**Values of maximum zone-centre phonon frequency without LO shift, mean nearest-neighbour distance and minimum optical phonon frequency for crystals that contain lithium**

Each row holds one of 10 crystals that contain lithium. The columns give maximum zone-centre phonon frequency without LO shift, mean nearest-neighbour distance and minimum optical phonon frequency. The values come from calculations with LDA in SIESTA.

| crystal | structure | max. phonon at Γ, no LO shift (cm⁻¹) | mean nearest-neighbour distance (Å) | min. optical phonon at Γ (cm⁻¹) |
|---|---|---|---|---|
| Li2O | antifluorite | 563.10 | 1.9592 | 478 |
| LiZnN | half-Heusler | 521.39 | 2.0795 | 380 |
| LiCdN | half-Heusler | 365.02 | 2.2736 | 330 |
| LiAl3 | Cu3Au type | 382.48 | 2.8052 | 220 |
| LiAl2Pd | Heusler | 450.66 | 2.5979 | 202 |
| LiGaAu | half-Heusler | 353.41 | 2.5793 | 159 |
| Li5TaO5 | C2/m | 760.54 | 1.9437 | 118 |
| NaLiSe2 | P6_3/mmc | 259.88 | 2.6827 | 12 |
| Li2Ag4S3 | P-3m1 | 363.40 | 2.5255 | -81 |
| LiZnF3 | Pnma | 530.60 | 1.9220 | -84 |

Where the mean nearest-neighbour distance is larger, the maximum zone-centre phonon frequency without LO shift is usually lower. One exception is LiAl3. Its mean nearest-neighbour distance of 2.8052 Å exceeds the 2.5793 Å of LiGaAu. Its maximum zone-centre phonon frequency without LO shift, 382.48 cm⁻¹, is nevertheless higher than the 353.41 cm⁻¹ of LiGaAu. Another departure from the tendency involves LiAl2Pd and LiCdN. Of the two, LiAl2Pd has the larger mean nearest-neighbour distance (2.5979 Å versus 2.2736 Å). Its maximum zone-centre phonon frequency without LO shift is higher, however, with 450.66 cm⁻¹ versus 365.02 cm⁻¹ for LiCdN. Compare Li5TaO5 and LiZnF3. Their mean nearest-neighbour distance is almost equal: 1.9437 Å and 1.9220 Å. Their maximum zone-centre phonon frequency without LO shift is not: 760.54 cm⁻¹ and 530.60 cm⁻¹. Negative entries in the table denote imaginary phonon frequencies. Such a frequency shows that the structure is unstable in the form given.